### The defect formation energy and outward shift of the neighbours of magnesium vacancies

The table lists the defect formation energy and outward shift of the neighbours of 10 magnesium vacancies, calculated with LDA in VASP 6.6.1.

```
crystal,crystal structure,defect,defect formation energy (eV),mean outward shift of neighbours (Å)
MgZnF4,Cmmm,"Mg vacancy, cell of 23 atoms",12.4,0.13
MgZnO2,P3m1,"Mg vacancy (site 3 of 4), cell of 47 atoms",9.2,0.29
Mg3ZnO4,R-3m,"Mg vacancy (site 1 of 2), cell of 31 atoms",8.8,0.11
Mg2ZnO3,P-3m1,"Mg vacancy (site 1 of 2), cell of 47 atoms",8.0,0.13
Mg2SiSnN4,I-4,"Mg vacancy (site 1 of 2), cell of 31 atoms",6.2,0.20
Mg4Se3S,R3m,"Mg vacancy (site 2 of 4), cell of 31 atoms",5.4,0.08
Mg2Cu3Ag,R-3m,"Mg vacancy, cell of 23 atoms",1.7,-0.02
Mg3Hf3Tl2,Amm2,"Mg vacancy (site 2 of 2), cell of 31 atoms",1.1,-0.07
MgAg,R-3m,"Mg vacancy, cell of 31 atoms",0.8,-0.05
Mg17Al6Tl6,C2,"Mg vacancy (site 2 of 9), cell of 28 atoms",0.4,-0.05
```

The outward shift of the neighbours ranges from -0.07 Å for the Mg vacancy in Mg3Hf3Tl2 to 0.29 Å for the Mg vacancy in MgZnO2. In most pairs of crystals, the one whose outward shift of the neighbours is larger also has the higher defect formation energy. The Mg vacancy in Mg2SiSnN4 has a larger outward shift of the neighbours than the Mg vacancy in Mg3ZnO4 (0.20 Å against 0.11 Å), yet its defect formation energy is lower, at 6.2 eV against 8.8 eV. The energies listed apply to neutral defects, taking the pure elements as the source and sink of exchanged atoms.